Calculated band gaps for 18 crystals that contain beryllium are tabulated here. Method: LDA, program: FLEUR. The crystal structures had been relaxed with r2SCAN before these calculations. The mean atomic mass is not a calculated result. It follows from the formula.

| crystal | structure | mean atomic mass (u) | band gap (eV) |
|---|---|---|---|
| BeAg2SnS4 | I-42m | 59.0 | 0.3 |
| BeS | zinc blende | 20.5 | 2.9 |
| BeAg2PbS4 | I-42m | 70.0 | 0.0 |
| CsBe4P3 | P4/mmm | 32.7 | 0.7 |
| ZnBeSe2 | Pmc2_1 | 58.1 | 2.1 |
| CaBe2As2 | P-3m1 | 41.6 | 0.6 |
| BeAu2SnS4 | I-4 | 81.2 | 0.0 |
| Zn2BeSeS2 | P3m1 | 47.1 | 1.8 |
| BeSe | wurtzite | 44.0 | 3.1 |
| Be2AlGaIr4 | R-3m | 110.5 | 0.0 |
| BeO | rock salt | 12.5 | 8.3 |
| Zn3BeTe4 | P-43m | 89.4 | 1.5 |
| BeSe | NiAs type | 44.0 | 0.5 |
| ZnBeS2 | Pmc2_1 | 34.6 | 3.0 |
| BeSe | zinc blende | 44.0 | 2.5 |
| BeO | P4_2/mnm | 12.5 | 7.1 |
| HfBe2 | P6/mmm | 65.5 | 0.0 |
| BeCd3S4 | I-42m | 59.3 | 1.4 |

In most cases a higher mean atomic mass comes with a smaller band gap. Not every pair follows this. For ZnBeSe2 the mean atomic mass is 58.1 u, for CaBe2As2 it is 41.6 u, yet the band gap of ZnBeSe2, at 2.1 eV, is larger than the 0.6 eV of CaBe2As2.